# Computed values of density and volume per atom: crystals of space group P2/m

Calculations with MACE-MPA-0 in MACE gave the density and volume per atom shown here for 13 crystals of space group P2/m. Unlike the other quantities, the mean atomic mass requires no calculation beyond the formula.

| crystal | mean atomic mass (u) | density (g/cm³) | volume per atom (Å³) |
|---|---|---|---|
| Ti6CN5 | 30.77 | 5.32 | 9.61 |
| NaLiNb2N4 | 33.97 | 4.84 | 11.65 |
| Co2NiRuSi8 | 41.86 | 5.11 | 13.61 |
| Zr2Ti2Al3Ga | 53.61 | 5.05 | 17.63 |
| ZrHf2GeO8 | 54.07 | 7.42 | 12.10 |
| CoCu | 61.24 | 8.88 | 11.45 |
| CdCoPt2O4 | 78.19 | 10.44 | 12.43 |
| Zr3Hf5N8 | 79.89 | 11.17 | 11.87 |
| HfTiO | 80.79 | 9.73 | 13.79 |
| TiMo5 | 87.94 | 9.27 | 15.75 |
| SrTaZn4Sb4 | 101.71 | 7.34 | 23.02 |
| MgPb7S8 | 108.20 | 6.87 | 26.17 |
| Fe2NiPt3 | 125.94 | 15.07 | 13.88 |

The table shows a tendency for the volume per atom to be larger in crystals whose mean atomic mass is higher. The tendency does not hold in every case. Compare Zr3Hf5N8 and Zr2Ti2Al3Ga: the former has the higher mean atomic mass (79.89 u against 53.61 u), but its volume per atom is smaller (11.87 Å³ against 17.63 Å³). Averaged over the 3 crystals that contain nitrogen, the volume per atom is 11.04 Å³. Over the others it is 15.98 Å³.